### Calculated Fermi velocity and density of crystals that contain copper

In this example we computed the Fermi velocity and density of 18 crystals that contain copper. Every calculation used PBE and was run in VASP 6.6.1.

```
crystal      structure  mean Fermi velocity (×10⁵ m/s)  density (g/cm³)
ZrCu              Cmcm                             2.3             7.28
Cu2Ru     antifluorite                             2.4             7.99
La2InCu         P4/mmm                             2.6             6.83
TiCu           WC type                             2.7             6.37
Mn2ZnCu         P4/mmm                             2.7             7.33
ZrCuN2            R-3m                             2.8             6.79
MnCoCuPd          Pmm2                             3.0             8.94
LiTiNiCu          P4mm                             3.2             5.41
TiCu2W            Pmm2                             3.8            10.36
Cu3Rh             R-3m                             4.1             9.61
Cu2Te            F-43m                             4.7             7.58
AlCuWMo          F-43m                             5.1            10.32
ZrCuHg2          F-43m                             5.5            12.00
AlNiCu            Imm2                             6.2             6.77
AlInCoCu          P4mm                             6.2             7.61
LiCu2        CdI2 type                             9.3             5.96
Cu2AuSn          F-43m                            10.3            11.09
Mg2CuAg         P4/mmm                            11.2             5.33
```

In this set of crystals, the Fermi velocity told us little about the density. We saw no clear pattern between them. The density was highest for ZrCuHg2 at 12.00 g/cm³ and lowest for Mg2CuAg at 5.33 g/cm³.